What follows is a table of 15 point defects in crystals that contain copper, each given with its change in volume per atom and distance to the site's neighbours. None of these figures was measured: they come from calculations with HISS, carried out in the unnamed code.

```
crystal      crystal structure                      defect  change in volume (%)  mean distance to neighbours (Å)
Al2Cu                   I4/mcm                    3.12% Ni                -1.110                             2.87
AlCuPt2                 P4/mmm  Sn-doped, cell of 32 atoms                 1.665                             2.75
In3CuAs2Te2              P-4m2  Mn-doped, cell of 32 atoms                 2.619                             2.75
TiAlCu2                Heusler  Ni-doped, cell of 32 atoms                -0.560                             2.55
CuRh2Si                Heusler  Pd-doped, cell of 32 atoms                 0.396                             2.55
CuAgHgSiSe4                I-4  Zn-doped, cell of 32 atoms                -1.364                             2.54
Nb2Al3Cu              P6_3/mmc                    16.7% Pd                 0.595                             2.50
Cu3PS4                  Pmn2_1                    3.12% Sb                 1.294                             2.49
Cu2ZnSnSe4                 I-4  Co-doped, cell of 32 atoms                 1.131                             2.46
Cu3AsSe4                 I-42m  Mo-doped, cell of 32 atoms                 0.287                             2.35
SrCu2O3                   Cmmm                     5.56% F                 0.906                             2.12
Sr2Cu3O5                  Cmmm   S-doped, cell of 40 atoms                 1.251                             2.11
YCuO2                     R-3m  Ti-doped, cell of 28 atoms                -3.269                             2.11
MgCu2O3                   Pmmn   N-doped, cell of 48 atoms                 0.608                             1.97
SrCuO2                  P4/mmm                      25% Al                 1.230                             1.82
```

The change in volume per atom ranges from -3.269 % for Ti-doped YCuO2 to 2.619 % for Mn-doped In3CuAs2Te2. Knowing the distance to the site's neighbours of one of these crystals says little about its change in volume per atom. Similar distances to the site's neighbours of 2.12 Å and 2.11 Å conceal a clear difference in change in volume per atom between SrCu2O3 with 5.56% F and Ti-doped YCuO2: 0.906 % compared with -3.269 %.